**Surface energy and mean nearest-neighbour distance for a set of films that contain titanium**

The surface energy and mean nearest-neighbour distance given below were computed for 9 films that contain titanium at the SevenNet-l3i5 level, with SevenNet 0.13.0 used for all runs.

| crystal | crystal structure | film | surface energy (J/m²) | mean nearest-neighbour distance (Å) |
|---|---|---|---|---|
| ZrTi3CrN5(110) | I4mm | 4.3 Å | 1.054 | 1.9724 |
| Ti3NbAl2C2(11-20) | P3m1 | 7.7 Å | 2.204 | 2.2364 |
| TiAl3NiPt(010) | Amm2 | 5.8 Å | 1.333 | 2.5825 |
| ZrTiSi2(010) | Pmn2_1 | 13.4 Å | 2.218 | 2.5388 |
| TiTaO4(010) | Cmmm | 13.5 Å | 0.519 | 1.9762 |
| TiNbS4(100) | Cmmm | 12.5 Å | 0.244 | 2.3816 |
| Ti2N(001) | I4_1/amd | 11.0 Å | 1.614 | 2.0586 |
| HfTiNb2C4(010) | C2/m | 7.9 Å | 2.875 | 2.1543 |
| TiAl2(001) | I4_1/amd | 12.1 Å | 1.458 | 2.7343 |

Within this table, mean nearest-neighbour distance cannot be predicted from surface energy in any evident way.